# Point defects in crystals that contain carbon compared by density of states near the Fermi level and distance to the site's neighbours

Here we compare 13 point defects in crystals that contain carbon. For each one the table gives the density of states near the Fermi level and distance to the site's neighbours. The values come from PBEsol calculations in GPAW.

| crystal | crystal structure | defect | DOS within 0.4 eV of the Fermi level (states/eV per atom) | mean distance to neighbours (Å) |
|---|---|---|---|---|
| TaNbC | P3m1 | 25% V | 0.418 | 2.0829 |
| YCI | – | 12.5% N, sheet | 0.233 | 1.3370 |
| Si4GeC | P3m1 | In-doped, −2% biaxial strain in the (0001) plane, cell of 24 atoms | 0.206 | 2.5122 |
| NbSi3C4 | P3m1 | V-doped, cell of 32 atoms | 0.259 | 1.9714 |
| Hf2CN | R-3m | 12.5% Sn | 0.282 | 2.3140 |
| Si4Ge3C | P-43m | N-doped, cell of 32 atoms | 0.160 | 1.9723 |
| Ge7C | P3m1 | 3.57% Ga | 0.149 | 2.3941 |
| Ge2PbC3 | – | 25% In, sheet | 0.245 | 2.1237 |
| Si2GeC | R3m | As-doped, cell of 28 atoms | 0.219 | 2.4658 |
| SiGe2C | R3m | 14.3% S | 0.202 | 2.2184 |
| Ti5TaSi2C4 | P3m1 | 25% Ga | 0.306 | 2.9329 |
| TiC | rock salt | B-doped, cell of 32 atoms | 0.174 | 2.1963 |
| WSiC2 | P3m1 | 25% P | 0.432 | 2.2376 |

In this table the density of states near the Fermi level and the distance to the site's neighbours show no clear relation. The mean density of states near the Fermi level is 0.197 states/eV per atom for the 6 crystals that contain germanium and 0.301 states/eV per atom for all others. Ge7C with 3.57% Ga shows the lowest density of states near the Fermi level, 0.149 states/eV per atom. WSiC2 with 25% P shows the highest, 0.432 states/eV per atom.